# Films with (311) faces and their calculated work function and density of states near the Fermi level

Below are calculated values of the work function and density of states near the Fermi level for 12 films with (311) faces, obtained with PBEsol in GPAW.

\begin{tabular}{lrrrr}
\hline
crystal & crystal structure & film & work function (eV) & DOS within 0.2 eV of the Fermi level (states/eV per atom) \\
\hline
Ni(311) & fcc & 11.5 Å & 4.826 & 1.7 \\
Co(311) & fcc & 10.4 Å & 4.611 & 1.1 \\
Al(311) & fcc & 3.6 Å & 4.480 & 0.6 \\
CoSi2(311) & fluorite & 4.8 Å & 4.768 & 0.5 \\
Mo(311) & bcc & 3.8 Å & 4.269 & 1.0 \\
Nb(311) & bcc & 5.5 Å & 3.693 & 1.5 \\
Sr(311) & – & 8 Å, Sr at the surface & 2.529 & 1.5 \\
Ta(311) & bcc & 4.5 Å & 3.917 & 1.3 \\
Au2Ge3Sn(311) & – & 8 Å, Sn at the surface & 4.404 & 0.4 \\
Rh(311) & fcc & 9.1 Å & 4.926 & 1.5 \\
AuGe2(311) & fluorite & 9.3 Å & 4.514 & 0.3 \\
Cs2Sr9(311) & – & 8 Å, Cs at the surface & 2.082 & 1.3 \\
\hline
\end{tabular}

Across this set, knowing the density of states near the Fermi level of a crystal says little about its work function. Rh(311) stands out with the largest work function, 4.926 eV, whereas the smallest value, 2.082 eV, is found for Cs2Sr9(311).